The table covers 10 films with (110) faces. Its columns give the density of states near the Fermi level and work function, computed with PBE in CP2K. Structural relaxation was done first, with PBEsol, not with the method used for the values here.

```
crystal        crystal structure                    film  DOS within 0.2 eV of the Fermi level (states/eV per atom)  work function (eV)
BaHg(110)              CsCl type                  11.6 Å                                                        0.8               2.568
MgAg(110)              CsCl type                  13.9 Å                                                        0.4               4.085
ZrN(110)               rock salt                   9.7 Å                                                        0.3               2.621
Ga2Pt(110)          antifluorite                   6.3 Å                                                        0.6               4.516
CoNiSiGe(110)               Pmm2                   4.4 Å                                                        0.9               4.794
TiNbSi4(110)                F222                   6.2 Å                                                        0.6               4.311
Al3NiRu(110)                I4mm                   8.6 Å                                                        0.4               4.761
Hf2TlCd(110)                   –  9 Å, Tl at the surface                                                        0.9               3.969
WSi2(110)                 I4/mmm                  11.3 Å                                                        0.5               4.437
GaPt(110)                  P2_13                   3.5 Å                                                        0.5               4.656
```

CoNiSiGe(110) has the largest work function in the table, at 4.794 eV. BaHg(110) has the smallest work function, at 2.568 eV. Knowing the density of states near the Fermi level of a crystal here does not help to guess its work function.